This table summarises the transverse speed of sound, shear modulus and elastic constant C44 of 14 elemental crystals. Each value comes from a SevenNet-0 calculation run in SevenNet.

```
crystal  structure  transverse speed of sound (km/s)  shear modulus (GPa)  C44 (GPa)
C          diamond                               8.8                274.3     353.47
Si         diamond                               4.7                 51.1      57.89
Ni             hcp                               3.1                 85.5      70.11
Al        P6_3/mmc                               2.9                 22.6      21.96
Al             hcp                               2.8                 22.1      21.55
As           Pm-3m                               2.8                 48.1      22.29
Fe             hcp                               2.8                 69.6      93.35
Co             hcp                               2.7                 65.3      68.47
K              bcc                               1.7                  2.5       7.58
Ge         diamond                               1.5                 11.5      10.39
Sn         diamond                               1.5                 11.9      13.43
W              bcc                               1.3                 31.4      22.75
Sb             bcc                               1.0                  7.5      12.77
Ta             bcc                               0.8                 10.8       6.44
```

- In terms of elastic constant C44, the extremes are C (353.47 GPa) and Ta (6.44 GPa).
- There is a broad tendency for a higher elastic constant C44 to go with a higher shear modulus.
- Compare Fe with Ni: the former has the higher elastic constant C44, at 93.35 GPa against 70.11 GPa, but its shear modulus of 69.6 GPa is lower than the 85.5 GPa of Ni.